Crystals that contain sulfur: band gaps from calculation

Listed here are 17 crystals that contain sulfur together with their band gaps, which were obtained from LDA calculations in FLEUR MaX-R8.1. All crystal structures were relaxed beforehand with r2SCAN. The mean atomic mass is not a calculated result but follows directly from the chemical formula.

```
crystal,structure,mean atomic mass (u),band gap (eV)
Sb2TeS2,I4/mmm,87.0,0.00
VS2,rutile,38.4,0.00
Sn4Te2SeS,C2/m,105.1,0.00
SnS,rock salt,75.4,0.00
PbS2,I4/mcm,90.4,0.00
CdPbS2,P4/mmm,95.9,0.00
V3Ag2TeS6,P-62m,57.4,0.00
Cd2SeS,Pmn2_1,84.0,0.45
Zn3CdTe2S2,Cmm2,78.5,0.52
Pb8Te6SeS,P-1,158.4,0.61
InTlS2,I4/mcm,95.8,0.72
CdPbS2,P-4m2,95.9,0.95
ZnCd3S4,I-42m,66.4,1.00
SnS2,Fd-3m,60.9,1.02
Zn2AlAgSe2S2,Fmm2,61.0,1.25
BaSrCu2S2F2,P4mm,56.8,1.47
La4TeSO4,Cmmm,77.9,2.22
```

Within this set, the mean atomic mass does not follow the band gap in any obvious way. Band gaps calculated with LDA are usually smaller than measured ones.